The table lists the change in volume per atom and density of states near the Fermi level of 7 boron-doped crystals, calculated with PBEsol in the unnamed code.

```
crystal   crystal structure                     defect  change in volume (%)  DOS within 0.4 eV of the Fermi level (states/eV per atom)
SiGeSn2                P3m1  B-doped, cell of 32 atoms                 -2.83                                                       0.14
Si3Ge4Sn                 Cm  B-doped, cell of 32 atoms                 -2.79                                                       0.11
HfTa4C5                C2/m  B-doped, cell of 30 atoms                  0.54                                                       0.28
TaN                 WC type  B-doped, cell of 36 atoms                  0.84                                                       0.27
Ti4C3N                 R-3m  B-doped, cell of 32 atoms                  1.02                                                       0.19
NbO                   Pm-3m  B-doped, cell of 24 atoms                  1.73                                                       0.34
La3GaO                Pm-3m  B-doped, cell of 40 atoms                  2.44                                                       0.68
```

The density of states near the Fermi level and the change in volume per atom tend to rise together: a higher density of states near the Fermi level usually goes with a larger change in volume per atom. An exception is B-doped HfTa4C5, whose density of states near the Fermi level of 0.28 states/eV per atom is higher than that of B-doped Ti4C3N (0.19 states/eV per atom), while its change in volume per atom, 0.54 %, is smaller than that of B-doped Ti4C3N, 1.02 %. The change in volume per atom ranges from -2.83 % for B-doped SiGeSn2 to 2.44 % for B-doped La3GaO.